Comparing band gaps across crystals of space group I-4

For 11 crystals of space group I-4, we compute the band gaps with LDA, using GPAW 26.7.0, and collect the results in the table below. The calculations use crystal structures that we relax beforehand with PBE. We obtain the mean atomic mass from the formula, not from the calculations.

```
crystal,mean atomic mass (u),band gap (eV)
AlIn4P5,64.11,0.71
Hf5GeN8,76.94,1.67
LiGeBO4,22.05,4.37
ZnCdSn2Sb4,112.78,0.00
SiGeO4,27.45,4.50
ZrHfGe2O8,45.25,3.77
SrHfTiPbO6,61.72,2.49
SnSiO4,35.13,3.03
AlIn4As5,86.09,0.00
LiSiBO4,15.69,6.29
AlIn4Sb5,109.51,0.00
```

Taking the 6 crystals that contain oxygen as one group, we obtain a mean band gap of 4.08 eV. The other crystals give 0.48 eV. Most crystals follow one pattern here: the larger the band gap, the lower the mean atomic mass. Compared with AlIn4P5, Hf5GeN8 goes against the trend. It has a larger band gap, 1.67 eV instead of 0.71 eV, and still its mean atomic mass of 76.94 u is higher than the 64.11 u of AlIn4P5.

These calculations cannot tell whether every crystal here can actually be made. Some exist only on paper.